The table below gives the maximum atomic spin moment and volume per atom of 8 crystals of space group P2_13, as calculated with PBE+U in VASP 6.6.1.

| crystal | max. spin moment of an atom (μB) | volume per atom (Å³) |
|---|---|---|
| EuPdSi | 6.73 | 23.0 |
| CoAgF4 | 3.07 | 15.8 |
| MnSiO4 | 3.36 | 17.8 |
| TlFeGeO4 | 4.24 | 19.4 |
| RbK2GdS3 | 6.88 | 30.1 |
| EuMgNi | 6.75 | 25.1 |
| K3VO3 | 0.00 | 22.9 |
| EuZnAs | 6.79 | 25.7 |

Where the volume per atom is larger, the maximum atomic spin moment is mostly larger too. Against this tendency, K3VO3 has a larger volume per atom than MnSiO4 (22.9 Å³ against 17.8 Å³) and still a smaller maximum atomic spin moment (0.00 μB against 3.36 μB). EuPdSi and K3VO3 have nearly the same volume per atom (23.0 Å³ and 22.9 Å³), but clearly different maximum atomic spin moments: 6.73 μB and 0.00 μB.